Here you find calculated band gaps for 11 crystals that contain sulfur. The method is PBEsol, and the program is FLEUR MaX-R8.1. Before these calculations, the structures were relaxed with a different method, r2SCAN. Note the difference: the mean atomic mass is not computed. It is fixed by the formula.

```
crystal	structure	mean atomic mass (u)	band gap (eV)
CaMgS2	P4/mmm	32	2.10
NaBiS2	R-3m	74	1.38
Ca2TeS	R-3m	60	1.31
CdPbS2	P3m1	96	1.15
La2Te2S	P-3m1	113	1.14
AlAuS2	P-3m1	72	0.25
HgS	P6_3mc	116	0.00
Cu2ZnSnS4	I-42m	55	0.00
SrPdS2O	Cmcm	55	0.00
WS3	ReO3 type	70	0.00
MgNi4S6	R-3	41	0.00
```

The band gap does not tell you much about the mean atomic mass here. We see no clear trend. PBEsol tends to give band gaps that are too small compared with measurements.